The table lists the distance to the site's neighbours and substitution energy of 15 silver-doped crystals, calculated with PET-OMAD-S in UPET 0.3.1.

| crystal | crystal structure | defect | mean distance to neighbours (Å) | substitution energy (eV) |
|---|---|---|---|---|
| CaZn2Sb2 | P-3m1 | Ag-doped, cell of 30 atoms | 3.00 | 3.090 |
| Co3RhSi4 | R3 | Ag-doped, +1.6% biaxial strain in the (0001) plane, cell of 32 atoms | 2.64 | 2.992 |
| LiBC | P6_3/mmc | Ag-doped, cell of 54 atoms | 2.45 | 2.917 |
| Na2CaOF2 | P4/mmm | Ag-doped, cell of 24 atoms | 2.34 | 2.161 |
| Zr2Ir | I4/mcm | Ag-doped, cell of 24 atoms | 2.84 | 2.007 |
| LaCuO3 | R-3c | Ag-doped, cell of 40 atoms | 2.10 | 1.330 |
| CdPbSe2 | R-3m | Ag-doped, cell of 28 atoms | 2.90 | 1.240 |
| BaLaCuBO5 | P4bm | Ag-doped, cell of 36 atoms | 2.10 | 1.084 |
| GaInPt | half-Heusler | Ag-doped, cell of 24 atoms | 2.70 | 1.078 |
| CdTe | zinc blende | Ag-doped, cell of 32 atoms | 2.75 | 0.975 |
| PtSb | NiAs type | Ag-doped, cell of 32 atoms | 2.81 | 0.962 |
| ZnCdTe2 | R3m | Ag-doped, cell of 28 atoms | 2.76 | 0.916 |
| Cu | fcc | Ag-doped, cell of 27 atoms | 2.58 | 0.440 |
| Al2Cu | P-3m1 | Ag-doped, +2% biaxial strain in the (0001) plane, cell of 27 atoms | 2.77 | 0.174 |
| Pd | fcc | Ag-doped, cell of 27 atoms | 2.75 | 0.046 |

Ag-doped BaLaCuBO5 (1.084 eV) and Ag-doped GaInPt (1.078 eV) nearly match in substitution energy. In distance to the site's neighbours they differ clearly, 2.10 Å against 2.70 Å. The distance to the site's neighbours does not follow the substitution energy in any clear way here. Mean distance to the site's neighbours: 2.18 Å for the 3 crystals that contain oxygen, 2.75 Å for the rest. Each defect is neutral, and its energy assumes that atoms are exchanged with the pure elements.